**Volume per atom and band gap for a set of crystals that contain gallium**

Below are 8 crystals that contain gallium. Their volume per atom and band gap come from r2SCAN calculations run in the unnamed plane-wave code. The column for mean atomic mass is taken from the formula alone.

| crystal | structure | volume per atom (Å³) | band gap (eV) | mean atomic mass (u) |
|---|---|---|---|---|
| AlGa3O6 | R3 | 9.3 | 4.20 | 33.2 |
| Ga2O3 | C2/m | 10.5 | 3.03 | 37.5 |
| GaAl3N4 | Pm | 10.7 | 4.14 | 25.8 |
| GaAl3N4 | P-4m2 | 10.7 | 3.82 | 25.8 |
| Ga3AlN4 | P-43m | 11.1 | 2.82 | 36.5 |
| La3GaN4 | Pm | 19.0 | 0.86 | 67.8 |
| Ga3Se | Cu3Au type | 20.9 | 0.00 | 72.0 |
| GaCd | rock salt | 22.7 | 0.00 | 91.1 |

The volume per atom ranges from 9.3 Å³ for AlGa3O6 up to 22.7 Å³ for GaCd. Sorting by band gap roughly sorts by volume per atom as well, but in the opposite direction. GaAl3N4 (Pm) and Ga2O3 go the other way. Although the band gap of GaAl3N4 (Pm) is larger (4.14 eV versus 3.03 eV), its volume per atom of 10.7 Å³ is larger than the 10.5 Å³ found for Ga2O3. The 4 crystals that contain aluminium have a mean volume per atom of 10.4 Å³, the others one of 18.3 Å³.